For 9 crystals that contain sulfur, the density and volume per atom were calculated with PBEsol, using VASP 6.6.1. The results are collected in the following table.

| crystal | structure | density (g/cm³) | volume per atom (Å³) |
|---|---|---|---|
| BiS2 | P2_1/c | 6.47 | 23.38 |
| TiAg2S3 | P3m1 | 4.63 | 21.52 |
| AgBiSCl2 | Cmcm | 5.99 | 23.27 |
| MoS | wurtzite | 5.95 | 17.85 |
| PbS | rock salt | 7.72 | 25.72 |
| WS | rock salt | 12.15 | 14.75 |
| Cd2SeS | P3m1 | 5.25 | 26.55 |
| YFeS2 | I222 | 4.00 | 21.69 |
| AlAsS3 | I4/mcm | 3.40 | 19.35 |

The values of the density were scattered without a clear pattern when set against the volume per atom. The densities reported here were calculated by dividing the mean atomic mass, in u, by the volume per atom, in Å³, and multiplying by 1.6605 to arrive at g/cm³. The largest volume per atom in the table was that of Cd2SeS, 26.55 Å³, and the smallest was that of WS, 14.75 Å³.